## Calculated density and volume per atom for crystals that contain zirconium

We calculate the density and volume per atom of 9 crystals that contain zirconium with PBE, running VASP, and collect the results in this table. The calculations do not produce the mean atomic mass. We compute it from the formula.

| crystal | structure | mean atomic mass (u) | density (g/cm³) | volume per atom (Å³) |
|---|---|---|---|---|
| NaZr | zinc blende | 57 | 2.684 | 35.33 |
| Mg5ZrN2 | P4/mmm | 30 | 1.503 | 33.25 |
| NaZr2 | cubic Laves | 68 | 4.306 | 26.41 |
| Zr2Br | antifluorite | 87 | 6.243 | 23.26 |
| Zr4Si3 | P6/mmm | 64 | 4.978 | 21.41 |
| Zr2Cl | P-6m2 | 73 | 5.676 | 21.25 |
| ZrPdSe4 | F-43m | 86 | 6.916 | 20.55 |
| ZrTa2N4 | P2/m | 73 | 9.777 | 12.35 |
| ZrNb2N4 | Pm | 48 | 6.413 | 12.32 |

The density and the volume per atom tend to move in opposite directions: a higher density usually comes with a smaller volume per atom. Compare NaZr with Mg5ZrN2: NaZr has a higher density (2.684 g/cm³ against 1.503 g/cm³), and still its volume per atom is larger (35.33 Å³ against 33.25 Å³). Density equals mean atomic mass over volume per atom. The volume per atom is larger for NaZr, but its mean atomic mass of 57 u exceeds the 30 u of Mg5ZrN2, so NaZr has the higher density. The table's largest volume per atom belongs to NaZr (35.33 Å³), its smallest to ZrNb2N4 (12.32 Å³).